This table lists the density and band gap of 13 crystals that contain selenium, calculated with AM05 in SIESTA. The mean atomic mass is determined by the formula and is therefore independent of the method used.

| crystal | density (g/cm³) | band gap (eV) | mean atomic mass (u) |
|---|---|---|---|
| PdPtSe4 (P2/m) | 8.3 | 0.00 | 103 |
| Pb2TeSe (R-3m) | 8.1 | 0.62 | 155 |
| Pb4Te2SeS (C2/m) | 8.1 | 0.60 | 149 |
| Hg2TeSe (P-4m2) | 8.1 | 0.00 | 152 |
| GeBi2Te3Se (Imm2) | 7.0 | 0.00 | 136 |
| ZnCdHg3Te4Se (Cm) | 7.0 | 0.00 | 137 |
| AuSbSe2 (P3m1) | 6.7 | 0.00 | 119 |
| YTlSe2 (R-3m) | 6.6 | 1.21 | 113 |
| HfTiV2Se8 (Cmm2) | 6.1 | 0.00 | 80 |
| GaIn3Te2Se2 (C2) | 5.9 | 0.00 | 103 |
| In2Se3 (R-3c) | 5.9 | 0.00 | 93 |
| Ge4Te2SeS (C2/m) | 5.8 | 0.23 | 82 |
| Na4SeS (P4/mmm) | 2.2 | 2.30 | 34 |

A higher density goes, for most of the crystals, with a higher mean atomic mass. PdPtSe4 and ZnCdHg3Te4Se run against the tendency: with a density of 8.3 g/cm³ against 7.0 g/cm³, PdPtSe4 has the higher density, whereas its mean atomic mass, 103 u against 137 u, is lower.

The volume per atom of ZnCdHg3Te4Se is 32.7 Å³, compared with 20.5 Å³ for PdPtSe4. This difference outweighs the heavier atoms of ZnCdHg3Te4Se, which is why ZnCdHg3Te4Se is the less dense crystal. Of the crystals listed, PdPtSe4 has the highest density (8.3 g/cm³) and Na4SeS the lowest (2.2 g/cm³). The mean density is 5.4 g/cm³ for the 3 crystals that contain sulfur and 7.0 g/cm³ for the rest of the table. Measured band gaps are usually larger than those obtained with AM05.